## Maximum zone-centre phonon frequency without LO shift and mean nearest-neighbour distance in a set of crystals that contain ruthenium

For 8 crystals that contain ruthenium, the maximum zone-centre phonon frequency without LO shift and mean nearest-neighbour distance were calculated with PET-OMat-S using UPET, and the results are given below.

| crystal | structure | max. phonon at Γ, no LO shift (cm⁻¹) | mean nearest-neighbour distance (Å) |
|---|---|---|---|
| Nb2CuRu | P4mm | 232.0 | 2.68 |
| NbCuRhRu | P4mm | 219.6 | 2.64 |
| CoCuRu2 | Pmm2 | 256.7 | 2.59 |
| TiCoNiRu | F-43m | 228.5 | 2.56 |
| Fe6Ru | C2/m | 288.1 | 2.47 |
| ZrRuWN3 | P-6 | 653.9 | 2.12 |
| ZrRu2N3 | I4/mmm | 546.7 | 2.09 |
| TiRu3CN3 | P3m1 | 643.9 | 2.00 |

- The mean nearest-neighbour distance ranges from 2.00 Å for TiRu3CN3 to 2.68 Å for Nb2CuRu.
- The mean nearest-neighbour distance and the maximum zone-centre phonon frequency without LO shift tend to move in opposite directions: a larger mean nearest-neighbour distance usually goes with a lower maximum zone-centre phonon frequency without LO shift.
- Compared with NbCuRhRu, Nb2CuRu has a larger mean nearest-neighbour distance (2.68 Å against 2.64 Å) but a higher maximum zone-centre phonon frequency without LO shift (232.0 cm⁻¹ against 219.6 cm⁻¹), which runs against the trend.